**Calculated ionisation energy, electron affinity and mean nearest-neighbour distance of films with (110) faces**

The following 9 films with (110) faces were calculated with WC, using SIESTA. For each crystal the table shows the ionisation energy, electron affinity and mean nearest-neighbour distance.

| crystal | crystal structure | film | ionisation energy (eV) | electron affinity (eV) | mean nearest-neighbour distance (Å) |
|---|---|---|---|---|---|
| BaTe(110) | – | 10 Å, Ba at the surface | 3.7 | 1.68 | 3.3519 |
| InBi(110) | zinc blende | 12.1 Å | 4.0 | 3.91 | 2.9158 |
| K2IBr(110) | P4/mmm | 8.9 Å | 5.0 | 1.40 | 3.4318 |
| Sr2SnO4(110) | Cmce | 13.0 Å | 5.0 | 2.84 | 2.1592 |
| SnS(110) | Pnma | 5.6 Å | 5.0 | 4.16 | 2.5560 |
| TlCuSe2(110) | I-42d | 8.3 Å | 5.1 | 4.84 | 2.4505 |
| ZnCu2GeSe2S2(110) | Pmn2_1 | 10.0 Å | 5.1 | 4.07 | 2.2878 |
| CdS(110) | zinc blende | 8.3 Å | 6.0 | 4.11 | 2.4826 |
| ZnF2(110) | rutile | 13.3 Å | 8.4 | 5.02 | 1.9965 |

The mean nearest-neighbour distance ranges from 1.9965 Å for ZnF2(110) to 3.4318 Å for K2IBr(110). The mean nearest-neighbour distance and the ionisation energy tend to move in opposite directions here: a larger mean nearest-neighbour distance usually comes with a lower ionisation energy. The trend does not hold for CdS(110) and Sr2SnO4(110). The mean nearest-neighbour distance is 2.4826 Å for CdS(110) and 2.1592 Å for Sr2SnO4(110), while the ionisation energy is 6.0 eV and 5.0 eV respectively, so the ionisation energy of CdS(110) is higher.